Table of band gap, electron affinity and ionisation energy for films with (110) faces

Each row is one of 8 films with (110) faces. The columns hold the band gap, electron affinity and ionisation energy. We calculated them in SIESTA 5.4.2 with PBE. The crystal structures were relaxed beforehand with a different method, PBEsol.

| crystal | crystal structure | film | band gap (eV) | electron affinity (eV) | ionisation energy (eV) |
|---|---|---|---|---|---|
| GaSb(110) | zinc blende | 8.6 Å | 0.6 | 3.764 | 4.392 |
| Sc3AlInN5(110) | I4mm | 8.9 Å | 0.8 | 2.770 | 3.613 |
| SiGe(110) | zinc blende | 11.7 Å, H-capped | 1.0 | 3.396 | 4.445 |
| Ge(110) | Ia-3 | 4.9 Å, H-capped | 1.5 | 3.256 | 4.796 |
| GaN(110) | zinc blende | 20.7 Å | 1.7 | 3.977 | 5.628 |
| CsKMnH6(110) | F-43m | 12.0 Å | 2.1 | 2.856 | 4.907 |
| AlGaO3(110) | C2/m | 5.8 Å | 3.1 | 3.988 | 7.059 |
| GeO2(110) | C222_1 | 4.4 Å | 3.5 | 4.639 | 8.110 |

The largest band gap belongs to GeO2(110) (3.5 eV). The smallest band gap belongs to GaSb(110) (0.6 eV). Compare the band gap with the ionisation energy. On the whole, a larger band gap comes with a higher ionisation energy. Sc3AlInN5(110) and GaSb(110) break the pattern. Sc3AlInN5(110) has the larger band gap, at 0.8 eV against 0.6 eV. Its ionisation energy, 3.613 eV, is lower than the 4.392 eV of GaSb(110).